Minimum direct gap, surface energy relative to the bulk and H2 and ionisation energy computed for films with (001) faces that contain silicon

Listed below are 11 films with (001) faces that contain silicon together with their minimum direct gap, surface energy relative to the bulk and H2 and ionisation energy. All values were obtained from PBE calculations performed in GPAW.

```
crystal       crystal structure              film  minimum direct gap (eV)  surface energy against bulk and H2 (J/m²)  ionisation energy (eV)
SiGe4(001)                 C2/m   5.5 Å, H-capped                    2.033                                       0.52                     5.2
SiSn(001)                  Pmma   6.1 Å, H-capped                    1.037                                       0.83                     5.1
Si4Ge(001)                 C2/m   8.3 Å, H-capped                    1.599                                       0.39                     5.0
SiGeSn2(001)               C2/m   7.5 Å, H-capped                    0.793                                       0.68                     4.9
Si3Ge(001)                 C2/m  20.0 Å, H-capped                    0.997                                       0.50                     4.6
Si2Ge(001)                 C2/c   9.7 Å, H-capped                    0.915                                       0.16                     4.5
SiGe2Sn(001)               C2/m  14.2 Å, H-capped                    0.595                                       0.50                     4.5
SiGe(001)                  Pnma  10.3 Å, H-capped                    0.713                                       0.21                     4.4
SiGe6(001)                 C2/m   9.2 Å, H-capped                    1.046                                       0.29                     4.4
SiGe2(001)                 Cmcm  13.1 Å, H-capped                    0.362                                       0.24                     4.3
Si(001)                    Ia-3  10.0 Å, H-capped                    0.417                                       0.07                     4.3
```

Values of the minimum direct gap lie between 0.362 eV, for SiGe2(001), and 2.033 eV, for SiGe4(001). Crystals with a larger minimum direct gap tend to have a higher ionisation energy as well, although the relation is not strict. One case that departs from this is SiGe6(001), whose minimum direct gap of 1.046 eV exceeds the 0.793 eV of SiGeSn2(001), while its ionisation energy of 4.4 eV is lower than the 4.9 eV of SiGeSn2(001).